# Table of effective electron mass, bulk modulus and shear modulus for crystals of three elements

This update covers 14 crystals of three elements, with the effective electron mass, bulk modulus and shear modulus of each calculated with PBE in Quantum ESPRESSO 7.5.

| crystal | electron mass (mₑ) | bulk modulus (GPa) | shear modulus (GPa) |
|---|---|---|---|
| ScH2F (P4/mmm) | 1.04 | 54.86 | 26.9 |
| TiSi3C4 (P3m1) | 0.98 | 192.18 | 98.0 |
| TiNiGe (half-Heusler) | 0.93 | 145.31 | 83.1 |
| TiNiSi (half-Heusler) | 0.91 | 157.46 | 93.3 |
| InB3N4 (P-43m) | 0.89 | 260.00 | 140.6 |
| Y2Te2S (P-6m2) | 0.84 | 47.73 | 16.0 |
| Ca2ClF3 (R3m) | 0.56 | 44.27 | 21.4 |
| K3TlCl4 (Pm-3m) | 0.52 | 17.28 | 8.6 |
| CsK3F4 (Pm-3m) | 0.52 | 26.33 | 13.6 |
| CaAs2O6 (P-31m) | 0.46 | 114.70 | 62.1 |
| GaAl3N4 (P-43m) | 0.36 | 190.46 | 114.9 |
| ScGa3O6 (R3) | 0.31 | 188.04 | 78.4 |
| PbZrO3 (cubic perovskite) | 0.28 | 155.21 | 77.6 |
| LiInO2 (P-6m2) | 0.16 | 114.19 | 46.0 |

- At the top end of the effective electron mass column is ScH2F (1.04 mₑ), and at the bottom end is LiInO2 (0.16 mₑ).
- Across these crystals, the effective electron mass does not follow the shear modulus in any obvious direction.
- The mean effective electron mass is 0.30 mₑ among the 4 crystals that contain oxygen and 0.76 mₑ among those that don't.